Transverse speed of sound, lattice parameter a and shear modulus for crystals of space group I-42m that contain sulfur

This table holds calculated transverse speed of sound, lattice parameter a and shear modulus for 14 crystals of space group I-42m that contain sulfur. The method is PBEsol, and the program is VASP.

```
crystal	transverse speed of sound (km/s)	a (Å)	shear modulus (GPa)
GaCd2AgS4	2.006	5.75	19
Sc2CuAgS4	1.621	5.71	10
Zn4TeSe2S	2.329	5.68	29
Mg2ZnHgS4	2.230	5.66	21
Mg2AlAgS4	2.548	5.66	19
Li2CdSnS4	2.134	5.62	16
LiAg2PS4	1.931	5.59	14
GaInAg2S4	1.970	5.49	19
AlGaAg2S4	2.235	5.28	22
BeAg2SnS4	2.160	5.24	22
Be2InCuS4	3.216	5.11	40
Be2GaCuS4	3.703	5.05	49
Hf4SiGe3S4	3.226	5.04	94
Be2AlCuS4	3.988	5.02	49
```

Of all entries, GaCd2AgS4 has the largest lattice parameter a (5.75 Å) and Be2AlCuS4 the smallest (5.02 Å). By and large, the crystals with the larger lattice parameter a are those with the lower shear modulus. Compare Zn4TeSe2S with GaInAg2S4. With 5.68 Å, Zn4TeSe2S has the larger lattice parameter a (against 5.49 Å), yet its shear modulus of 29 GPa is higher than the 19 GPa of GaInAg2S4. With almost equal lattice parameters a, 5.05 Å and 5.04 Å, Be2GaCuS4 and Hf4SiGe3S4 still differ clearly in shear modulus: 49 GPa against 94 GPa.